Below you find the formation energy and minimum direct gap for 14 crystals that contain zinc. The numbers are calculated values. We used PBE in Quantum ESPRESSO 7.5. The column for mean atomic mass needs no calculation. The formula gives it directly.

| crystal | formation energy (eV/atom) | minimum direct gap (eV) | mean atomic mass (u) |
|---|---|---|---|
| Sc2ZnO4 (R3m) | −2.8450 | 3.0 | 31 |
| Mg2ZnGeO4 (R3m) | −1.7801 | 2.1 | 31 |
| Mg3Zn5O8 (Cm) | −1.8526 | 1.7 | 33 |
| MgZn5O6 (R3) | −1.6220 | 1.2 | 37 |
| ZnGa2O4 (R3m) | −1.6519 | 1.2 | 38 |
| MgZn4CdO6 (P3m1) | −1.5234 | 0.4 | 41 |
| Zn4GaInO7 (P6_3/mmc) | −1.5276 | 1.0 | 43 |
| Zn4TeSe2S (Pm) | −0.6277 | 0.6 | 72 |
| Zn3Be2Te3Se2 (R3m) | −0.5022 | 0.8 | 75 |
| Cs2Zn3TeN2 (P6/mmm) | −0.1651 | 0.4 | 77 |
| Zn8Te3Se4S (P3m1) | −0.5843 | 0.3 | 78 |
| Mg2Zn3Te4Se (R3m) | −0.6418 | 0.6 | 83 |
| MgZnHgTe3 (P3m1) | −0.4729 | 0.3 | 112 |
| Ba2ZnBiSb (Ima2) | −0.8251 | 0.5 | 134 |

Compare the minimum direct gap with the formation energy. On the whole, a larger minimum direct gap comes with a lower formation energy. Compare Zn3Be2Te3Se2 with MgZn4CdO6. The minimum direct gap is 0.8 eV for Zn3Be2Te3Se2 and 0.4 eV for MgZn4CdO6. By the tendency, you would expect the opposite of what we find: the formation energy of Zn3Be2Te3Se2 is higher, −0.5022 eV/atom against −1.5234 eV/atom. Among the crystals that contain oxygen, 7 in all, the mean minimum direct gap is 1.5 eV. Among the others it is 0.5 eV.

Calculations like these do not tell us whether all of these crystals can be made. Some exist only on paper.